**Calculated values of elastic constant C13 and Debye temperature across crystals of space group P3m1**

What follows is a table of elastic constant C13 and Debye temperature for 12 crystals of space group P3m1, computed with SevenNet 0.13.0 at the SevenNet-l3i5 level. Whether every crystal in this set can be made is not something these calculations reveal, and some of the structures exist only on paper.

```
crystal      C13 (GPa)  elastic Debye temperature (K)
CdHgTeS             26                          137.8
MgCd2Hg3Se6         30                          160.4
Zn2CdHg3Se6         32                          163.5
CsRbGeF6             6                          171.1
SiGe2Sn3            44                          196.8
Si3Sn5              39                          198.7
AlGa3In2As6         34                          264.6
In2TlP3             25                          266.3
HfWC               202                          331.4
MgZn2CuO4           92                          349.9
AlB2As3             47                          380.9
NbMo3CN3           217                          565.2
```

As a rule, though not without exceptions, the crystals whose Debye temperature is higher are also those whose elastic constant C13 is higher. Set against Zn2CdHg3Se6, In2TlP3 breaks the pattern: with 266.3 K its Debye temperature is higher than the 163.5 K of Zn2CdHg3Se6, but with 25 GPa its elastic constant C13 is lower than the 32 GPa of Zn2CdHg3Se6. In addition, the data set shows CsRbGeF6 with a higher Debye temperature than CdHgTeS (171.1 K and 137.8 K, respectively), and CsRbGeF6 still ends up with a lower elastic constant C13, 6 GPa as opposed to 26 GPa. The mean Debye temperature is 153.9 K among the 3 crystals that contain cadmium and 302.8 K among the rest.